## Density and elastic constant C12 across crystals that contain tellurium

Each row is one of 10 crystals that contain tellurium, with its density and elastic constant C12 as calculated with PET-OMat-S+D3(BJ) in UPET.

```json
[
  {"crystal": "BaTe", "structure": "rock salt", "density (g/cm³)": 5.14, "C12 (GPa)": 8},
  {"crystal": "Al8Te4Se3S", "structure": "P3m1", "density (g/cm³)": 3.83, "C12 (GPa)": 21},
  {"crystal": "Al4TeSe2S", "structure": "P3m1", "density (g/cm³)": 3.51, "C12 (GPa)": 21},
  {"crystal": "GaIn3TeSe3", "structure": "P3m1", "density (g/cm³)": 5.50, "C12 (GPa)": 22},
  {"crystal": "In2TeS", "structure": "P3m1", "density (g/cm³)": 5.30, "C12 (GPa)": 23},
  {"crystal": "Cd2HgTe2Se", "structure": "P3m1", "density (g/cm³)": 6.40, "C12 (GPa)": 34},
  {"crystal": "Zn3Te2Se", "structure": "P3m1", "density (g/cm³)": 5.57, "C12 (GPa)": 38},
  {"crystal": "Zn3CdTe2SeS", "structure": "P3m1", "density (g/cm³)": 5.38, "C12 (GPa)": 39},
  {"crystal": "Zn3CdTe2Se2", "structure": "P3m1", "density (g/cm³)": 5.57, "C12 (GPa)": 39},
  {"crystal": "InSbTe2S", "structure": "R3m", "density (g/cm³)": 6.13, "C12 (GPa)": 44}
]
```

Of all the crystals here, InSbTe2S gives the highest elastic constant C12, 44 GPa, and BaTe the lowest elastic constant C12, 8 GPa. As a rough rule in this table, a higher elastic constant C12 goes along with a higher density, with some exceptions. One exception is Zn3CdTe2SeS against Cd2HgTe2Se: Zn3CdTe2SeS has the higher elastic constant C12 (39 GPa against 34 GPa), yet its density is lower, 5.38 g/cm³ against 6.40 g/cm³. On average, the 3 crystals that contain zinc come to an elastic constant C12 of 39 GPa, while the remaining crystals average 25 GPa.